# Calculated mean nearest-neighbour distance, density and basal-plane Drude plasma energy of crystals that contain copper

Below are the mean nearest-neighbour distance, density and basal-plane Drude plasma energy of 6 crystals that contain copper. These were computed, not measured. We used PBEsol as run in VASP. No calculation was needed for the mean atomic mass. The formula fixed it.

| crystal | structure | mean nearest-neighbour distance (Å) | density (g/cm³) | basal-plane Drude plasma energy (eV) | mean atomic mass (u) |
|---|---|---|---|---|---|
| In2Cu | I4/mcm | 2.7515 | 8.47 | 8.92 | 97.7 |
| In2Cu3Ag | P3m1 | 2.6344 | 9.03 | 8.04 | 88.0 |
| Cu2Ag | P4/nmm | 2.4801 | 9.46 | 7.85 | 78.3 |
| Ga2Cu3Ag | P3m1 | 2.5781 | 8.83 | 8.36 | 73.0 |
| CoCu2 | CdI2 type | 2.4764 | 9.37 | 6.67 | 62.0 |
| Al2CoCu | P4/mmm | 2.4785 | 6.06 | 5.80 | 44.1 |

The mean nearest-neighbour distance ranged from 2.4764 Å for CoCu2 to 2.7515 Å for In2Cu. Mean nearest-neighbour distance and basal-plane Drude plasma energy tended to rise together. A larger mean nearest-neighbour distance usually came with a higher basal-plane Drude plasma energy.

Compare In2Cu3Ag with Ga2Cu3Ag. The mean nearest-neighbour distance of In2Cu3Ag was 2.6344 Å, that of Ga2Cu3Ag was 2.5781 Å. The basal-plane Drude plasma energy came to 8.04 eV and 8.36 eV. So the basal-plane Drude plasma energy of In2Cu3Ag was lower, against the tendency. By mean nearest-neighbour distance, Cu2Ag and Al2CoCu were almost twins, with 2.4801 Å and 2.4785 Å. By basal-plane Drude plasma energy they were not, with 7.85 eV and 5.80 eV.